# Table: density of states near the Fermi level, Poisson's ratio, bulk modulus and shear modulus, crystals that contain platinum

Table of density of states near the Fermi level, Poisson's ratio, bulk modulus and shear modulus, calculated with PBE in VASP 6.6.1, covering 6 crystals that contain platinum.

```
crystal,DOS within 0.2 eV of the Fermi level (states/eV per atom),Poisson's ratio,bulk modulus (GPa),shear modulus (GPa)
CuPtSb (half-Heusler),0.5,0.4765,115.9,5.55
Li2CdPt (F-43m),0.3,0.4204,66.3,11.16
Li2InPt (F-43m),0.4,0.3677,72.8,21.13
MnPt3 (Cu3Au type),0.8,0.3143,217.0,92.00
Ca2ZnPt (Amm2),0.6,0.3008,45.2,20.75
Mn3Pt (Cu3Au type),1.2,0.2171,249.6,174.05
```

Of all entries, Mn3Pt shows the highest density of states near the Fermi level (1.2 states/eV per atom) and Li2CdPt the lowest (0.3 states/eV per atom). Where the density of states near the Fermi level is higher, the Poisson's ratio tends to be lower. Against the trend, CuPtSb has a Poisson's ratio of 0.4765, higher than the 0.4204 of Li2CdPt, even though its density of states near the Fermi level of 0.5 states/eV per atom is higher than the 0.3 states/eV per atom of Li2CdPt.